# Calculated values of density of states near the Fermi level and elastic constant C44 for a set of crystals of two elements

Here you will find 10 crystals of two elements together with their density of states near the Fermi level and elastic constant C44. Every value comes from a revTPSS calculation run in VASP.

```
crystal,structure,DOS within 0.2 eV of the Fermi level (states/eV per atom),C44 (GPa)
HfN,rock salt,0.3,116
GaNi,CsCl type,0.4,106
ZrN,rock salt,0.3,116
ScN,rock salt,0.0,166
AlNi,CsCl type,0.4,135
InN,rock salt,0.0,115
YAs,rock salt,0.1,40
BeNi,CsCl type,0.5,156
ScBi,rock salt,0.2,20
YSb,rock salt,0.1,23
```

At the upper end of the elastic constant C44 range is ScN, with 166 GPa. At the lower end is ScBi, with 20 GPa. If you compare elastic constant C44 with density of states near the Fermi level row by row, no consistent trend shows up.

Although HfN and InN match closely in elastic constant C44, at 116 GPa and 115 GPa, they differ clearly in density of states near the Fermi level, at 0.3 states/eV per atom and 0.0 states/eV per atom. Grouping the rows helps here: the crystals that contain nitrogen, 4 in all, have a mean elastic constant C44 of 128 GPa, and the others have a mean of 80 GPa.